### Crystals that contain chlorine, calculated mean nearest-neighbour distance, density, formation energy and band gap

This table holds calculated mean nearest-neighbour distance, density, formation energy and band gap for 10 crystals that contain chlorine. The method was PBEsol, and the program was VASP.

| crystal | mean nearest-neighbour distance (Å) | density (g/cm³) | formation energy (eV/atom) | band gap (eV) |
|---|---|---|---|---|
| BaSrCl2F2 (R-3m) | 2.7813 | 3.68 | −3.0286 | 3.8 |
| La2Br5Cl (Pm) | 3.0213 | 5.02 | −2.2511 | 3.3 |
| Cs2NaLaCl6 (Fm-3m) | 2.9463 | 3.28 | −2.1857 | 5.0 |
| Rb2SnPbCl6 (P4/m) | 2.9065 | 3.63 | −1.4790 | 1.5 |
| K2InAuCl6 (Fm-3m) | 2.7642 | 3.68 | −1.2278 | 0.0 |
| CsBr2Cl (P4/mmm) | 2.7469 | 2.96 | −1.1360 | 1.7 |
| KAuCl2 (Amm2) | 2.6802 | 5.08 | −0.8300 | 0.0 |
| Hf4Si4P2ICl (I4mm) | 2.6311 | 8.24 | −0.7913 | 0.0 |
| SnPbPCl (P2/m) | 2.8739 | 6.23 | −0.3985 | 0.0 |
| FeNiSbCl (P3m1) | 2.4421 | 6.77 | 0.0901 | 0.0 |

In most cases, where the formation energy is higher, the mean nearest-neighbour distance is smaller. SnPbPCl goes against this. Its formation energy is higher than that of CsBr2Cl (−0.3985 eV/atom against −1.1360 eV/atom). Yet its mean nearest-neighbour distance is larger (2.8739 Å against 2.7469 Å).

Whether each crystal can be made is not known from these calculations. Some are paper structures only.